Calculations with PET-OMAD-S in UPET give the elastic constant C33 and transverse speed of sound of the 12 crystals that contain tin shown in the table.

```
crystal	C33 (GPa)	transverse speed of sound (km/s)
PtSn (NiAs type)	276.1	1.885
Nb5Sn3 (I4/mcm)	231.5	2.998
HfSnSe (P4/nmm)	209.3	2.265
MgSnN2 (P3m1)	203.7	3.431
SnN3 (R-3m)	191.7	2.511
Si7Sn (P3m1)	168.7	3.636
CaSnB2O6 (R-3)	143.2	3.795
Si9Sn (I-4)	123.9	3.891
Ge11Sn (P3m1)	122.8	2.541
SiGe7Sn4 (P3m1)	109.3	2.271
BeSnSb2 (I-42d)	69.7	2.134
SnPbTeS (R3m)	59.5	1.784
```

Of all entries, Si9Sn has the highest transverse speed of sound (3.891 km/s) and SnPbTeS the lowest (1.784 km/s). No clear trend connects the transverse speed of sound with the elastic constant C33 for these crystals. The 3 crystals that contain silicon have a mean transverse speed of sound of 3.266 km/s. The others have a mean of 2.594 km/s. With transverse speed of sound values of 2.265 km/s and 2.271 km/s, HfSnSe and SiGe7Sn4 are almost equal in this respect. Their elastic constants C33, 209.3 GPa and 109.3 GPa, differ clearly.